For 16 crystals of space group P3m1, the table gives the Poisson's ratio and volume per atom. These are calculated values, obtained with MACE-MPA-0 in MACE. Unlike the other columns, the mean atomic mass is taken from the formula rather than calculated.

```
crystal      mean atomic mass (u)  Poisson's ratio  volume per atom (Å³)
SrCa3Mg8                    33.52           0.2479                29.121
AlBPN                       20.69           0.2613                11.735
FeMoAsP                     64.42           0.2869                13.927
AlGaInSb3                   96.13           0.2936                31.822
Al2Ga4SbAs5                 69.10           0.2982                24.530
HfMoN2                      75.61           0.3083                11.175
AlGa2SbN2                   52.70           0.3089                16.550
MgZn7S8                     46.15           0.3109                20.615
AlIn2P3                     58.26           0.3124                24.527
Al5BAs6                     49.60           0.3212                22.079
TaWMo2C4                    75.59           0.3282                10.598
Mg2ZnS3                     35.03           0.3339                22.206
NiAuSnSb                   124.03           0.3410                20.665
MgZn2CdS4                   49.46           0.3423                22.418
TaNb3Cr8                    72.97           0.3552                14.077
ZnCu3S4                     48.03           0.3592                18.579
```

Knowing the mean atomic mass of a crystal here tells you little about its Poisson's ratio. The Poisson's ratio is highest for ZnCu3S4, with 0.3592, and lowest for SrCa3Mg8, with 0.2479.